Mean nearest-neighbour distance, density of states near the Fermi level and band gap of films with (010) faces that contain tin

Below, the table shows the mean nearest-neighbour distance, density of states near the Fermi level and band gap of 11 films with (010) faces that contain tin, as we calculate them with PBEsol in VASP.

| crystal | crystal structure | film | mean nearest-neighbour distance (Å) | DOS within 0.2 eV of the Fermi level (states/eV per atom) | band gap (eV) |
|---|---|---|---|---|---|
| Ag2Pd3Sn(010) | C2/m | 8.3 Å | 2.72 | 0.42 | 0.00 |
| NiCu2Sn(010) | P2_1/m | 6.4 Å | 2.55 | 0.52 | 0.00 |
| In3AuSn(010) | Cm | 7.0 Å | 2.92 | 0.41 | 0.00 |
| Nb2SnS(010) | Imm2 | 5.3 Å | 2.57 | 1.05 | 0.00 |
| AuPdSn8(010) | C222 | 11.5 Å | 2.77 | 0.44 | 0.00 |
| Y2AlSi2Sn(010) | C2/m | 8.3 Å | 2.72 | 0.44 | 0.00 |
| InPtSn(010) | Pmmn | 4.5 Å | 2.70 | 0.47 | 0.00 |
| CaSn(010) | Cmcm | 22.9 Å | 3.07 | 0.46 | 0.00 |
| Ni2CuSn(010) | Ama2 | 9.2 Å | 2.48 | 0.72 | 0.00 |
| Na6ZnSn2(010) | C2/m | 8.1 Å | 2.91 | 0.38 | 0.00 |
| InSn(010) | C2/m | 11.5 Å | 3.16 | 0.41 | 0.00 |

Of all the crystals here, InSn(010) shows the largest mean nearest-neighbour distance, at 3.16 Å, while Ni2CuSn(010) shows the smallest mean nearest-neighbour distance, at 2.48 Å. Most crystals follow one pattern here: the larger the mean nearest-neighbour distance, the lower the density of states near the Fermi level. CaSn(010) does not follow this trend. Its mean nearest-neighbour distance is larger than that of Ag2Pd3Sn(010) (3.07 Å against 2.72 Å), but its density of states near the Fermi level is higher (0.46 states/eV per atom against 0.42 states/eV per atom). NiCu2Sn(010) and Nb2SnS(010) have nearly the same mean nearest-neighbour distance (2.55 Å and 2.57 Å), but their densities of states near the Fermi level differ clearly (0.52 states/eV per atom and 1.05 states/eV per atom).